Table of maximum shift of a host atom and outward shift of the neighbours for point defects in crystals that contain platinum

Using UPET 0.3.1 at the PET-OMat-S+D3(BJ) level, we calculated the maximum shift of a host atom and outward shift of the neighbours of 6 point defects in crystals that contain platinum. The results are tabulated below.

```
crystal     crystal structure                                                                                      defect  max. shift of a host atom (Å)  mean outward shift of neighbours (Å)
PtSnS4                  P-3m1                                                                Pt vacancy, cell of 23 atoms                          0.793                                -0.163
PtP2                     Pa-3                                                                 P vacancy, cell of 23 atoms                          0.220                                -0.047
ZrPtSi                   Pnma                                                         Pt-on-Zr antisite, cell of 24 atoms                          0.072                                -0.018
Ti2InPt2Sb              I-42d                                                         Ti-on-Pt antisite, cell of 24 atoms                          0.092                                 0.008
V6PtSi                   Pm-3                                                                Si vacancy, cell of 31 atoms                          0.037                                 0.022
PtSnSeS3                 P3m1  Se-on-S antisite (site 2 of 3), −0.8% biaxial strain in the (0001) plane, cell of 24 atoms                          0.066                                 0.025
```

The largest maximum shift of a host atom in the table belongs to the Pt vacancy in PtSnS4, at 0.793 Å, and the smallest to the Si vacancy in V6PtSi, at 0.037 Å. The outward shift of the neighbours and the maximum shift of a host atom broadly move in opposite directions: crystals with a larger outward shift of the neighbours mostly show a smaller maximum shift of a host atom. For the Ti-on-Pt antisite in Ti2InPt2Sb and the Pt-on-Zr antisite in ZrPtSi the pattern is reversed: the Ti-on-Pt antisite in Ti2InPt2Sb has the larger outward shift of the neighbours (0.008 Å vs -0.018 Å) but the larger maximum shift of a host atom (0.092 Å vs 0.072 Å).